**The volume per atom and formation energy of crystals of space group Cmmm that contain germanium**

The table below holds the volume per atom and formation energy of 10 crystals of space group Cmmm that contain germanium, obtained from PBE calculations performed in VASP 6.6.1. Unlike the other columns, the mean atomic mass comes directly from the formula, not from the calculations.

```
crystal     volume per atom (Å³)  formation energy (eV/atom)  mean atomic mass (u)
ZrGeO4                     11.47                       -2.44                    38
HfGeO4                     11.26                       -2.52                    53
YMnGe3                     19.21                       -0.35                    72
YFe2RhGe2                  15.72                       -0.48                    75
TiGeO4                     10.25                       -2.32                    31
LuFeGeSn3                  22.16                       -0.15                   110
Er3V2MnGe6                 18.01                       -0.54                    91
Ge3SnS4                    21.28                       -0.24                    58
TbNiGe3                    18.30                       -0.58                    87
PrNiGe3                    19.27                       -0.59                    83
```

LuFeGeSn3 has the highest formation energy in the table at -0.15 eV/atom, while HfGeO4 has the lowest at -2.52 eV/atom. A larger volume per atom mostly goes with a higher formation energy. Compared with YFe2RhGe2, PrNiGe3 has a larger volume per atom, 19.27 Å³ against 15.72 Å³, and nevertheless a lower formation energy, -0.59 eV/atom against -0.48 eV/atom. Along the series TiGeO4 -2.32 eV/atom, ZrGeO4 -2.44 eV/atom, HfGeO4 -2.52 eV/atom, where one element moves down its group, the formation energy falls at each step. The mean formation energy is -2.43 eV/atom among the 3 crystals that contain oxygen and -0.42 eV/atom among the others.

The calculations leave open whether every crystal listed can be made. A number of them have not been realised outside computation.